Calculated ionisation energy, electron affinity and band gap of films with (100) faces that contain oxygen

The table below gives the ionisation energy, electron affinity and band gap for 11 films with (100) faces that contain oxygen. All values were obtained from LDA calculations carried out in CP2K. The geometries underlying these results were relaxed with PBE in a preceding step.

| crystal | crystal structure | film | ionisation energy (eV) | electron affinity (eV) | band gap (eV) |
|---|---|---|---|---|---|
| GeSnO4(100) | P-42_1m | 7.0 Å | 8.3 | 6.9 | 1.4 |
| TiGeO4(100) | Cmmm | 6.5 Å | 8.1 | 5.8 | 2.3 |
| Ga2O3(100) | C2/m | 18.2 Å | 7.5 | 5.7 | 1.8 |
| ScInO3(100) | C2/m | 5.8 Å | 6.9 | 4.5 | 2.5 |
| ZrSO(100) | P4/nmm | 3.6 Å | 6.7 | 4.8 | 1.9 |
| Al2O3(100) | Pbcn | 3.5 Å | 6.4 | 3.5 | 2.9 |
| CaMnO3(100) | Pnma | 5.4 Å | 5.5 | 4.8 | 0.7 |
| LaAl2BiO6(100) | I-42m | 5.4 Å | 5.3 | 2.2 | 3.1 |
| Mg5ZnO6(100) | C2/m | 12.8 Å | 5.3 | 2.3 | 3.0 |
| YCrO3(100) | Pnma | 11.2 Å | 4.4 | 4.0 | 0.4 |
| YZnAsO(100) | P4/nmm | 7.9 Å | 3.8 | 3.0 | 0.9 |

For the majority of entries, a crystal whose electron affinity is larger than that of another also has a higher ionisation energy. For YZnAsO(100) and LaAl2BiO6(100) the trend is reversed: YZnAsO(100) has the larger electron affinity of the two (3.0 eV against 2.2 eV), while its ionisation energy is lower (3.8 eV against 5.3 eV). Of all entries, the ionisation energy is highest for GeSnO4(100), at 8.3 eV, and lowest for YZnAsO(100), at 3.8 eV.